Films that contain germanium: electron affinity, minimum direct gap and ionisation energy

SIESTA calculations with vdW-DF2 give the electron affinity, minimum direct gap and ionisation energy listed here for 8 films that contain germanium. Before these calculations, each structure was relaxed with PBE.

<table>
<tr><th>crystal</th><th>crystal structure</th><th>film</th><th>electron affinity (eV)</th><th>minimum direct gap (eV)</th><th>ionisation energy (eV)</th></tr>
<tr><td>GeSnS2(010)</td><td>Cm</td><td>4.0 Å</td><td>3.8</td><td>1.56</td><td>5.0</td></tr>
<tr><td>SiGe(001)</td><td>Pmma</td><td>16.8 Å, H-capped</td><td>4.1</td><td>1.06</td><td>5.0</td></tr>
<tr><td>SiGe2(100)</td><td>I-4m2</td><td>6.0 Å, H-capped</td><td>3.5</td><td>1.63</td><td>5.0</td></tr>
<tr><td>ZnGeSeC(11-20)</td><td>R3m</td><td>7.1 Å</td><td>4.5</td><td>0.71</td><td>5.1</td></tr>
<tr><td>ZnGeN2(11-20)</td><td>R3m</td><td>8.1 Å</td><td>5.4</td><td>0.40</td><td>5.8</td></tr>
<tr><td>TiGeO4(010)</td><td>Cmmm</td><td>9.8 Å</td><td>7.1</td><td>0.61</td><td>7.7</td></tr>
<tr><td>GeSnO4(010)</td><td>Cmmm</td><td>6.6 Å</td><td>6.8</td><td>1.07</td><td>7.9</td></tr>
<tr><td>SiGeO4(110)</td><td>C222_1</td><td>5.1 Å</td><td>4.7</td><td>4.10</td><td>8.7</td></tr>
</table>

Among the 3 crystals that contain oxygen, the mean ionisation energy is 8.1 eV. Among the others it is 5.2 eV. Where the electron affinity is larger, the ionisation energy is usually higher too. An exception: TiGeO4(010) has a larger electron affinity than SiGeO4(110) (7.1 eV against 4.7 eV), while its ionisation energy is lower (7.7 eV against 8.7 eV).